Below are 8 crystals that contain carbon. We calculated their minimum direct gaps with PBE, using Quantum ESPRESSO. The column with mean atomic mass is not a result of the calculations. It follows directly from the formula.

```
crystal   structure  mean atomic mass (u)  minimum direct gap (eV)
BaMgC2O6       R-3c                    28                     4.53
CO2          P3_221                    15                     6.28
Al2Ga2C3       R-3m                    33                     1.89
Si2C3         I-4m2                    18                     1.59
GeC7          P-43m                    20                     2.46
CdHgC2S6        R-3                    53                     0.89
Sc2SeC          R3m                    45                     0.76
Rb2PtC2       P-3m1                    78                     1.08
```

Compare the mean atomic mass and minimum direct gap columns. Mostly, where the mean atomic mass is higher, the minimum direct gap is smaller. The trend is not strict. For BaMgC2O6 the mean atomic mass is 28 u, for Si2C3 it is 18 u. So BaMgC2O6 has the higher mean atomic mass. But the minimum direct gap of BaMgC2O6 (4.53 eV) is larger than that of Si2C3 (1.59 eV). Sc2SeC has the smallest minimum direct gap of all entries. CO2 has the largest minimum direct gap.